Below are 9 crystals of space group R3m that contain selenium. Their shear modulus, minimum direct gap and lattice parameter a come from calculations with PBE+D3(BJ) in VASP.

| crystal | shear modulus (GPa) | minimum direct gap (eV) | a (Å) |
|---|---|---|---|
| Sb2Te2Se | 26.35 | 0.2 | 4.1898 |
| ScSbSe3 | 25.31 | 0.8 | 3.9098 |
| Sc2Te2Se | 21.55 | 1.0 | 3.9994 |
| MoSe2 | 40.78 | 1.5 | 3.2837 |
| InSe | 14.90 | 0.3 | 4.0380 |
| SbAsSe3 | 28.63 | 0.3 | 3.8980 |
| Sc2TeSe2 | 24.79 | 1.0 | 3.8802 |
| InSbSe3 | 17.20 | 0.5 | 4.0102 |
| AsPTe2Se | 30.69 | 0.3 | 3.8662 |

Crystals with a higher shear modulus mostly have a smaller lattice parameter a. This is a trend, not a strict rule. Sb2Te2Se does not fit the trend when compared with Sc2Te2Se. It has the higher shear modulus of the two (26.35 GPa and 21.55 GPa). However, its lattice parameter a is larger (4.1898 Å and 3.9994 Å). The highest shear modulus belongs to MoSe2, with 40.78 GPa. The lowest shear modulus belongs to InSe, with 14.90 GPa.